### Calculated band gaps of crystals that contain selenium

For this report I calculated the band gaps of 16 crystals that contain selenium, using WC in SIESTA, and the results are gathered in the table below. All structures had first been relaxed with PBE, and these relaxed structures were then used for the calculations. It should be said that the mean atomic mass is taken from the formula and is not an output of the calculations.

```
crystal,structure,mean atomic mass (u),band gap (eV)
ZrHf2Se6,Immm,102.45,0.000
Nb2Ag2Se3O3,R3,68.65,0.000
AgSnTeSe,R3m,108.29,0.000
Ga2In2Te3Se,Fmm2,103.86,0.000
Mn2ZnSe4,spinel,70.16,0.000
SrCrPbBiSe6,F-43m,102.96,0.000
ZnFe2Se4,spinel,70.42,0.000
ScAgSe2,I4_1/amd,77.69,0.211
Te2Se,C2,111.39,0.312
Pb3SeS2,Imm2,127.45,0.457
Cr2CdSe4,spinel,76.04,0.505
TeSe2,C2,95.18,0.526
Cd4PbSe5,Imm2,105.17,1.179
Mg3HgSeS3,P3m1,56.08,1.312
K3GaSe3,P2_1/c,60.56,2.041
SrPSe3,P2_1/c,71.10,2.182
```

Ga2In2Te3Se (mean atomic mass 103.86 u) and Cd4PbSe5 (mean atomic mass 105.17 u) are nearly identical in mean atomic mass but not in band gap, which is 0.000 eV and 1.179 eV respectively. I could not find a clear connection between the mean atomic mass and the band gap in these results.